## A table of density, longitudinal speed of sound and elastic constant C33 for crystals of space group P-3m1

The table below lists density, longitudinal speed of sound and elastic constant C33 for 9 crystals of space group P-3m1. All values were calculated with PET-OMat-S in UPET.

| crystal | density (g/cm³) | longitudinal speed of sound (km/s) | C33 (GPa) |
|---|---|---|---|
| Ta2WC3 | 14.670 | 6.207 | 490 |
| WMoN2 | 12.621 | 7.156 | 737 |
| HfRu2N3 | 11.358 | 6.555 | 400 |
| TiWSe2 | 9.576 | 5.149 | 247 |
| NiAgSb2 | 8.149 | 3.824 | 136 |
| CdPb2Te3 | 7.587 | 2.704 | 54 |
| V3MoC2 | 6.645 | 7.206 | 368 |
| ZrCr2N3 | 6.606 | 7.316 | 280 |
| GeSn2S3 | 4.825 | 4.403 | 81 |

The longitudinal speed of sound ranges from 2.704 km/s for CdPb2Te3 to 7.316 km/s for ZrCr2N3. Crystals with a higher elastic constant C33 tend to have a higher longitudinal speed of sound as well.

An exception appears for Ta2WC3 and ZrCr2N3, where Ta2WC3 has the higher elastic constant C33 (490 GPa against 280 GPa) but a lower longitudinal speed of sound (6.207 km/s against 7.316 km/s). For the 3 crystals that contain nitrogen, the longitudinal speed of sound averages 7.009 km/s. The other crystals average 4.915 km/s.